# Maximum zone-centre phonon frequency without LO shift and band gap of crystals of space group P-3m1

Calculated maximum zone-centre phonon frequency without LO shift and band gap for 9 crystals of space group P-3m1. Method: r2SCAN+rVV10. Code: VASP. Mean atomic mass here is a formula value, not an output of the runs.

| crystal | max. phonon at Γ, no LO shift (cm⁻¹) | mean atomic mass (u) | band gap (eV) |
|---|---|---|---|
| BSbN2 | 759 | 40 | 1.84 |
| GaInTe2 | 247 | 110 | 0.49 |
| GaInSe2 | 273 | 86 | 0.92 |
| NbPt3S8 | 348 | 78 | 0.00 |
| Pb2Bi2Se5 | 174 | 136 | 0.73 |
| BSbAs2 | 764 | 71 | 0.00 |
| BSbP2 | 801 | 49 | 0.00 |
| GaInS2 | 332 | 62 | 1.50 |
| NbSn3S8 | 341 | 59 | 0.00 |

- BSbP2 has the highest maximum zone-centre phonon frequency without LO shift in the table, 801 cm⁻¹. Pb2Bi2Se5 has the lowest, 174 cm⁻¹.
- Most crystals here follow one pattern. The higher the maximum zone-centre phonon frequency without LO shift, the lower the mean atomic mass. A few break it.
- Not all pairs follow. For NbPt3S8, maximum zone-centre phonon frequency without LO shift is 348 cm⁻¹ and mean atomic mass is 78 u. For GaInS2, maximum zone-centre phonon frequency without LO shift is 332 cm⁻¹ and mean atomic mass is 62 u. So the higher maximum zone-centre phonon frequency without LO shift comes with the higher mean atomic mass here.
- BSbN2 759 cm⁻¹, BSbP2 801 cm⁻¹, BSbAs2 764 cm⁻¹. Going down the group, maximum zone-centre phonon frequency without LO shift changes direction along the way.
- Average maximum zone-centre phonon frequency without LO shift: 775 cm⁻¹ over the 3 crystals that contain boron, 286 cm⁻¹ over all others.